VASP calculations at the r2SCAN level were carried out for 9 crystals of space group Pm that contain oxygen, and the resulting band gap, density and effective electron mass are tabulated below.

| crystal | band gap (eV) | density (g/cm³) | electron mass (mₑ) |
|---|---|---|---|
| MgZn2GaInO6 | 1.38 | 5.5 | 0.242 |
| HfSiGe2O8 | 2.53 | 6.8 | 0.455 |
| KNa2TaNb2O9 | 2.43 | 5.3 | 0.503 |
| K2NaTaNb2O9 | 2.48 | 5.3 | 0.508 |
| ZrSiGe2O8 | 2.11 | 5.5 | 0.556 |
| HfSi2GeO8 | 2.57 | 6.5 | 0.645 |
| Nb2SbPO10 | 0.87 | 4.3 | 0.754 |
| NaLiHf4Bi2O12 | 3.95 | 8.8 | 0.885 |
| NbV3O10 | 1.54 | 3.4 | 1.239 |

The highest density in the table is found for NaLiHf4Bi2O12 (8.8 g/cm³), the lowest for NbV3O10 (3.4 g/cm³). The density is mostly higher where the band gap is larger. Against this trend, the density of KNa2TaNb2O9 (5.3 g/cm³) is lower than that of MgZn2GaInO6 (5.5 g/cm³), even though the band gap of KNa2TaNb2O9 (2.43 eV) is larger than that of MgZn2GaInO6 (1.38 eV). A mean density of 7.4 g/cm³ is found for the 3 crystals that contain hafnium, compared with 4.9 g/cm³ for the remainder.